## Crystals that contain iron: Fermi velocity and degree of spin polarisation near the Fermi level

I calculated the Fermi velocity and degree of spin polarisation near the Fermi level of 8 crystals that contain iron with PW91, running GPAW 26.7.0, and set out the values in the table below.

```
crystal,structure,mean Fermi velocity (×10⁵ m/s),degree of spin polarisation (%)
Fe3Sn,Cu3Au type,2.9,22.8
Fe3Sn,Fm-3m,3.3,42.0
Fe3Ge,Cu3Au type,2.5,53.6
FeNiPdPt,Pmmm,3.1,55.2
FeCo,CsCl type,3.9,55.9
FeNi3,Cu3Au type,2.9,59.1
FeNiAuPt,Pmmm,2.7,67.4
FeO,rock salt,3.0,99.3
```

I have looked for a pattern linking Fermi velocity and degree of spin polarisation near the Fermi level in these data and found none that is clear. Of the crystals in the table, FeCo has the highest Fermi velocity, 3.9 ×10⁵ m/s, and Fe3Ge the lowest, 2.5 ×10⁵ m/s.